### Computed density of states near the Fermi level and volume per atom of selected crystals that contain sulfur

This table contains calculated values of density of states near the Fermi level and volume per atom for 10 crystals that contain sulfur. All calculations were done in the unnamed plane-wave code using rVV10.

| crystal | structure | DOS within 0.2 eV of the Fermi level (states/eV per atom) | volume per atom (Å³) |
|---|---|---|---|
| CrReS4 | P-6m2 | 0.6 | 17.242 |
| Sn2TeSe2S | P3m1 | 0.6 | 28.143 |
| HfVS4 | C2/m | 0.5 | 20.396 |
| Ti2TeSe2S | P3m1 | 0.4 | 23.596 |
| Ti2VSe2S4 | P3m1 | 0.3 | 20.021 |
| AlBCS | P3m1 | 0.3 | 12.260 |
| TiSn2Se2S4 | C2/m | 0.2 | 23.543 |
| Sb2As2S3 | R-3m | 0.2 | 24.329 |
| SnS | NiAs type | 0.1 | 26.004 |
| Al2Ge2S5 | P-3m1 | 0.0 | 19.715 |

The volume per atom ranges from 12.260 Å³ for AlBCS to 28.143 Å³ for Sn2TeSe2S. A clear trend of the density of states near the Fermi level with the volume per atom is not found for these crystals. Averaged over the 3 crystals that contain tin, the volume per atom is 25.897 Å³, compared with 19.651 Å³ for the remaining crystals. For Ti2VSe2S4 and Al2Ge2S5, the volume per atom is nearly the same (20.021 Å³, 19.715 Å³), whereas the density of states near the Fermi level is 0.3 states/eV per atom for Ti2VSe2S4 and 0.0 states/eV per atom for Al2Ge2S5.